We calculated the maximum atomic spin moments of 9 crystals of four elements with PBE in VASP. The results are collected in the table below. Only the mean atomic mass does not come from the calculations. It is computed from the formula.

| crystal | max. spin moment of an atom (μB) | mean atomic mass (u) |
|---|---|---|
| Li2FeNiO4 (I-4m2) | 3.0 | 24.1 |
| Al4CdCuO8 (F-43m) | 0.6 | 29.4 |
| Mg2Mn2AsP (Pnma) | 2.7 | 44.1 |
| Ru2SnPbO6 (P4/mmm) | 1.1 | 62.4 |
| V3Mn2SbAs3 (P2/m) | 2.5 | 67.7 |
| CoNi2Cu3Rh2 (Fmm2) | 1.7 | 71.6 |
| Co2PdRuGe4 (Pm) | 0.6 | 77.0 |
| Sr3Ni6Sb4P2 (Immm) | 0.0 | 77.6 |
| Hf9Cr3WP (P6_3/mmc) | 0.0 | 141.2 |

The table shows a tendency for the maximum atomic spin moment to decrease as the mean atomic mass increases. Some crystals do not fit this tendency. V3Mn2SbAs3 and Al4CdCuO8 do not follow this tendency. V3Mn2SbAs3 has the higher mean atomic mass (67.7 u against 29.4 u), but its maximum atomic spin moment is larger (2.5 μB against 0.6 μB).